## Density, mean nearest-neighbour distance and formation energy in crystals of space group R-3m

For 11 crystals of space group R-3m, the density, mean nearest-neighbour distance and formation energy given below were obtained from r2SCAN calculations performed in GPAW 26.7.0. The mean atomic mass is not a result of the calculations but follows directly from the chemical formula.

| crystal | density (g/cm³) | mean atomic mass (u) | mean nearest-neighbour distance (Å) | formation energy (eV/atom) |
|---|---|---|---|---|
| TiVC2 | 5.4 | 30.7 | 2.1070 | −0.81 |
| NaSbF4 | 4.3 | 36.8 | 2.2803 | −2.53 |
| NbMo2B6 | 7.2 | 38.9 | 1.9504 | −0.45 |
| Ba2NF | 5.5 | 76.9 | 2.8057 | −1.92 |
| V3Sb2 | 7.4 | 79.3 | 2.6582 | −0.22 |
| Sn2SeS | 5.6 | 87.1 | 2.9342 | −0.40 |
| HfTiGe2 | 8.3 | 92.9 | 2.6254 | −0.61 |
| WMo | 14.3 | 139.9 | 2.7156 | 0.43 |
| HgPbSe2 | 8.9 | 141.4 | 2.9449 | −0.40 |
| AgBiTe2 | 8.0 | 143.0 | 3.0597 | −0.18 |
| Pb2TeSe | 8.1 | 155.2 | 3.1397 | −0.58 |

Among the entries, the largest mean nearest-neighbour distance belongs to Pb2TeSe, at 3.1397 Å, and the smallest to NbMo2B6, at 1.9504 Å. The data show a tendency for the mean atomic mass to be higher in crystals whose mean nearest-neighbour distance is larger.

Ba2NF and HfTiGe2 run counter to this trend. The mean nearest-neighbour distance is 2.8057 Å for Ba2NF and 2.6254 Å for HfTiGe2, whereas the mean atomic mass is 76.9 u and 92.9 u, so that the mean atomic mass of Ba2NF is lower despite its larger mean nearest-neighbour distance. Sn2SeS and HgPbSe2 have nearly the same mean nearest-neighbour distance (2.9342 Å and 2.9449 Å), but their mean atomic mass differs clearly: 87.1 u against 141.4 u.